# Band gap, volume per atom and effective electron mass of crystals that contain magnesium

The table lists band gap, volume per atom and effective electron mass for 15 crystals that contain magnesium. All values were calculated at the PBEsol level with VASP.

```
crystal	band gap (eV)	volume per atom (Å³)	electron mass (mₑ)
MgZrB2O6 (R-3)	4.3	9.86	2.32
MgZrHfO5 (Amm2)	4.5	13.22	1.87
MgHfO3 (C2/m)	4.3	12.35	1.56
MgScSe2I (I-4m2)	1.7	28.92	0.59
LiMgAlF6 (P312)	7.7	9.84	0.56
Ca7MgC16 (Fmmm)	1.6	16.29	0.49
Ca3Mg5C16 (Fmmm)	1.7	14.26	0.46
CaMgSi2O6 (C2/c)	5.0	11.01	0.43
Cs3Mg3Br7Cl2 (C2/m)	3.9	30.77	0.36
Mg5SeS4 (Imm2)	2.8	23.21	0.24
K2Mg2SbP (Imma)	1.4	28.23	0.17
MgZnCd2TeS3 (Pm)	1.1	24.95	0.15
Mg2Cd2TeS3 (P3m1)	0.3	25.85	0.15
MgZn2CdSe2S2 (P2)	1.5	22.96	0.14
MgZn3CdSe5 (R3m)	0.9	24.27	0.10
```

The largest value of volume per atom belongs to Cs3Mg3Br7Cl2 (30.77 Å³), the smallest to LiMgAlF6 (9.84 Å³). In most cases, the larger the volume per atom, the smaller the band gap. Cs3Mg3Br7Cl2 and MgZn2CdSe2S2 do not follow this tendency. The volume per atom of Cs3Mg3Br7Cl2 is larger (30.77 Å³ vs. 22.96 Å³), yet its band gap is larger than that of MgZn2CdSe2S2 (3.9 eV vs. 1.5 eV).